## Computed defect formation energy, outward shift of the neighbours and maximum shift of a host atom for point defects in crystals that contain molybdenum

This table gives calculated defect formation energy, outward shift of the neighbours and maximum shift of a host atom for 13 point defects in crystals that contain molybdenum. The calculations used PET-OMat-S+D3(BJ) and were run in UPET 0.3.1.

<table>
<tr><th>crystal</th><th>crystal structure</th><th>defect</th><th>defect formation energy (eV)</th><th>mean outward shift of neighbours (Å)</th><th>max. shift of a host atom (Å)</th></tr>
<tr><td>WMoSe3S</td><td>P3m1</td><td>Mo-on-W antisite, cell of 24 atoms</td><td>−0.371</td><td>0.00</td><td>0.01</td></tr>
<tr><td>WMoSe4</td><td>P-3m1</td><td>W vacancy, cell of 35 atoms</td><td>4.264</td><td>−0.06</td><td>0.07</td></tr>
<tr><td>MoTeS</td><td>P-3m1</td><td>Mo vacancy (next to 6 S), cell of 35 atoms</td><td>5.545</td><td>0.08</td><td>0.21</td></tr>
<tr><td>W3MoS8</td><td>Imm2</td><td>S vacancy (site 4 of 4), cell of 23 atoms</td><td>3.525</td><td>−0.02</td><td>0.04</td></tr>
<tr><td>Mo2TeSeS2</td><td>P3m1</td><td>Te-on-Mo antisite (next to 6 S), cell of 24 atoms</td><td>5.160</td><td>0.15</td><td>0.16</td></tr>
<tr><td>W3MoSe4S4</td><td>Pm</td><td>Se-on-W antisite (site 1 of 3), cell of 24 atoms</td><td>5.051</td><td>0.10</td><td>0.15</td></tr>
<tr><td>Mo4Te3S5</td><td>P3m1</td><td>S vacancy (site 4 of 5), cell of 35 atoms</td><td>3.514</td><td>0.07</td><td>0.22</td></tr>
<tr><td>W2Mo3Se7S3</td><td>Cm</td><td>S-on-Mo antisite (next to 6 Se), cell of 30 atoms</td><td>4.381</td><td>0.06</td><td>0.13</td></tr>
<tr><td>WMo3S8</td><td>Pmm2</td><td>S vacancy (site 1 of 4), cell of 23 atoms</td><td>3.414</td><td>−0.01</td><td>0.06</td></tr>
<tr><td>MoSeS</td><td>P-6m2</td><td>S vacancy, cell of 23 atoms</td><td>3.518</td><td>0.01</td><td>0.08</td></tr>
<tr><td>W2Mo2Se3S5</td><td>P3m1</td><td>W-on-Mo antisite (site 1 of 2), cell of 36 atoms</td><td>0.190</td><td>0.00</td><td>0.01</td></tr>
<tr><td>Mo2SeS3</td><td>P-3m1</td><td>Se-on-S antisite (site 2 of 3), cell of 36 atoms</td><td>0.466</td><td>0.04</td><td>0.04</td></tr>
<tr><td>W3MoSe7S</td><td>P3m1</td><td>Se-on-W antisite (site 2 of 3), cell of 36 atoms</td><td>4.668</td><td>0.12</td><td>0.17</td></tr>
</table>

At 0.15 Å, the Te-on-Mo antisite in Mo2TeSeS2 has the largest outward shift of the neighbours in the table, and the W vacancy in WMoSe4, at −0.06 Å, has the smallest. Across the table, the outward shift of the neighbours is usually larger where the maximum shift of a host atom is larger. Compared with the Mo-on-W antisite in WMoSe3S, the W vacancy in WMoSe4 has a larger maximum shift of a host atom (0.07 Å versus 0.01 Å) but a smaller outward shift of the neighbours (−0.06 Å versus 0.00 Å), contrary to the general pattern. Taken as a group, the 3 crystals that contain tellurium average 0.10 Å in outward shift of the neighbours. The others average 0.02 Å.

Only neutral defects are treated, and the energies assume exchange of atoms with the pure elements.